**Results for crystals of space group Cm that contain phosphorus: density, mean nearest-neighbour distance and shear modulus**

The table lists the density, mean nearest-neighbour distance and shear modulus of 14 crystals of space group Cm that contain phosphorus, calculated with PET-OMat-S+D3(BJ) in UPET.

| crystal | density (g/cm³) | mean nearest-neighbour distance (Å) | shear modulus (GPa) |
|---|---|---|---|
| Al3GaIn2P6 | 3.6 | 2.382 | 40.06 |
| Ga2AsP | 4.7 | 2.383 | 44.11 |
| Al2AsP | 3.1 | 2.384 | 42.48 |
| AlGa3InAsP4 | 4.2 | 2.385 | 42.73 |
| Al3In3SbP5 | 4.0 | 2.423 | 34.69 |
| Ga3SbAsP | 5.1 | 2.439 | 37.09 |
| Al2In4As3P3 | 4.6 | 2.472 | 31.28 |
| AlGaIn4As3P3 | 4.8 | 2.475 | 31.04 |
| AlInSbP | 4.5 | 2.486 | 29.65 |
| AlIn4Sb2P3 | 4.9 | 2.537 | 26.71 |
| Al3In3Bi3As2P | 5.7 | 2.538 | 24.03 |
| Al3In5Sb4As2P2 | 4.9 | 2.555 | 25.61 |
| In3AsP2 | 5.0 | 2.566 | 28.81 |
| In2AsP | 5.2 | 2.576 | 27.95 |

The shear modulus ranges from 24.03 GPa for Al3In3Bi3As2P to 44.11 GPa for Ga2AsP. A higher shear modulus is, for the most part, accompanied by a smaller mean nearest-neighbour distance. In2AsP and Al3In3Bi3As2P go against this tendency: In2AsP has the higher shear modulus of the two (27.95 GPa against 24.03 GPa), yet its mean nearest-neighbour distance, 2.576 Å, is larger than that of Al3In3Bi3As2P, 2.538 Å. The series Al2AsP 42.48 GPa, Ga2AsP 44.11 GPa, In2AsP 27.95 GPa replaces one element by the next one down its group, yet the shear modulus rises at some steps and falls at others.

Calculations of this kind do not show whether all of these crystals can be made, and some of them exist only on paper.